## Calculation of maximum zone-centre phonon frequency without LO shift and density for crystals of space group P4mm

The table lists the maximum zone-centre phonon frequency without LO shift and density of 14 crystals of space group P4mm, as calculated with MACE-MPA-0+D3(BJ) in MACE.

| crystal | max. phonon at Γ, no LO shift (cm⁻¹) | density (g/cm³) |
|---|---|---|
| Ca2TaGaN4 | 718.2 | 5.84 |
| SrCaHf2O6 | 811.6 | 6.92 |
| CaSn3Pb2O9 | 720.9 | 7.69 |
| Ag2ICl | 163.0 | 6.30 |
| Ca2TiSnO6 | 815.8 | 4.52 |
| Cu2ICl | 192.0 | 5.62 |
| Li2ICl | 368.2 | 3.22 |
| Zn3Pb5O8 | 541.6 | 7.74 |
| Au2ICl | 165.1 | 9.18 |
| CaZr3Pb2O9 | 790.5 | 6.54 |
| ZnSn3O4 | 529.0 | 5.87 |
| CdPbO2 | 453.1 | 8.17 |
| CdSn3O4 | 483.4 | 6.24 |
| YScAl2N4 | 787.6 | 4.60 |

In this set, the density and the maximum zone-centre phonon frequency without LO shift appear to be unrelated. The lowest maximum zone-centre phonon frequency without LO shift was calculated for Ag2ICl and the highest for Ca2TiSnO6, with values of 163.0 cm⁻¹ and 815.8 cm⁻¹ respectively.